Here we look at 10 sheets that contain manganese. Their band gap, ionisation energy, mean nearest-neighbour distance and maximum atomic spin moment, as listed below, are results of calculations with PBEsol, performed in VASP 6.6.1.

| crystal | band gap (eV) | ionisation energy (eV) | mean nearest-neighbour distance (Å) | max. spin moment of an atom (μB) |
|---|---|---|---|---|
| MnCdCl4 | 1.9 | 6.27 | 2.536 | 4.43 |
| MnCdBr2Cl2 | 1.8 | 6.18 | 2.603 | 4.42 |
| MnCdBr3Cl | 1.7 | 6.05 | 2.628 | 4.41 |
| MnNiCl4 | 0.3 | 5.95 | 2.397 | 4.41 |
| MnCdBr4 | 1.6 | 5.99 | 2.684 | 4.40 |
| MgMnBr4 | 1.6 | 5.93 | 2.659 | 4.39 |
| MnBi2Se4 | 0.6 | 5.14 | 2.767 | 4.23 |
| MnBiSbS4 | 0.6 | 5.21 | 2.625 | 4.23 |
| MnBiSbSe4 | 0.3 | 4.89 | 2.745 | 4.21 |
| MnBiSbTe4 | 0.4 | 4.49 | 2.934 | 4.13 |

In most cases, a crystal whose maximum atomic spin moment is larger also has an ionisation energy that is higher. Not every crystal fits this picture. For MnNiCl4 the maximum atomic spin moment is 4.41 μB, which is larger than the 4.40 μB of MnCdBr4, but for MnCdBr4 the ionisation energy is 5.99 eV, and that of MnNiCl4, 5.95 eV, is lower.